This table gives the minimum direct gaps of 6 crystals of space group Fd-3m. The values are results of calculations with r2SCAN+D3(BJ) in GPAW. One column differs in kind. The mean atomic mass follows from the formula and is not a calculated result.

| crystal | minimum direct gap (eV) | mean atomic mass (u) |
|---|---|---|
| PdSe2 | 0.6 | 88.12 |
| GeO2 | 3.5 | 34.88 |
| SnO2 | 2.6 | 50.24 |
| SnS2 | 1.6 | 60.94 |
| SiO2 | 6.1 | 20.03 |
| P2O3 | 4.6 | 21.99 |

Every crystal that stands higher by minimum direct gap stands lower by mean atomic mass. The two orders are exact reverses. The minimum direct gap spans a range from 0.6 eV for PdSe2 to 6.1 eV for SiO2.